Crystals that contain silicon: densities

The values below are calculated, not measured. They give the densities of 7 crystals that contain silicon, from RPBE runs in GPAW 26.7.0. Note one point about the mean atomic mass. It is taken from the formula, not calculated.

```json
[
  {"crystal": "NiSi2 (fluorite)", "density (g/cm³)": 4.6, "mean atomic mass (u)": 38.29},
  {"crystal": "TiSi2 (Fddd)", "density (g/cm³)": 4.0, "mean atomic mass (u)": 34.68},
  {"crystal": "SiC (zinc blende)", "density (g/cm³)": 3.1, "mean atomic mass (u)": 20.05},
  {"crystal": "SiC (P6_3mc)", "density (g/cm³)": 3.1, "mean atomic mass (u)": 20.05},
  {"crystal": "SiC (wurtzite)", "density (g/cm³)": 3.1, "mean atomic mass (u)": 20.05},
  {"crystal": "SiO2 (P6_422)", "density (g/cm³)": 2.3, "mean atomic mass (u)": 20.03},
  {"crystal": "SiO2 (I-42d)", "density (g/cm³)": 2.1, "mean atomic mass (u)": 20.03}
]
```

Of all crystals here, NiSi2 has the highest density. Its value is 4.6 g/cm³. The lowest density belongs to SiO2 (I-42d), with 2.1 g/cm³. In most cases, a crystal with a higher mean atomic mass also has a higher density. This is a tendency, not a law. The density of a crystal follows from two numbers. One is the mean atomic mass in u. The other is the volume per atom in Å³. Their ratio, times 1.6605, is the density in g/cm³. SiC (P6_3mc) and SiO2 (I-42d) have nearly the same mean atomic mass: 20.05 u and 20.03 u. Their density differs clearly, 3.1 g/cm³ against 2.1 g/cm³.